Here we compare 6 crystals of space group Imm2. We calculate their minimum direct gap, effective hole mass, density and volume per atom with LDA, using SIESTA.

| crystal | minimum direct gap (eV) | hole mass (mₑ) | density (g/cm³) | volume per atom (Å³) |
|---|---|---|---|---|
| AlB7As8 | 0.69 | 0.694 | 4.0 | 18.41 |
| Al4GaSb5 | 1.20 | 0.155 | 4.6 | 28.57 |
| Zn3Te2Se | 1.10 | 0.194 | 5.7 | 25.97 |
| Zn5Te4Se | 1.11 | 0.198 | 5.7 | 26.53 |
| WMo3S8 | 1.52 | 0.658 | 6.0 | 16.89 |
| Mo2Te3Se | 0.90 | 1.313 | 7.7 | 23.37 |

The effective hole mass and the volume per atom mostly move in opposite directions in this table. Mo2Te3Se and WMo3S8 break the tendency. The effective hole mass is larger for Mo2Te3Se (1.313 mₑ, against 0.658 mₑ), while the volume per atom is larger for Mo2Te3Se (23.37 Å³, against 16.89 Å³). The effective hole mass ranges from 0.155 mₑ for Al4GaSb5 to 1.313 mₑ for Mo2Te3Se.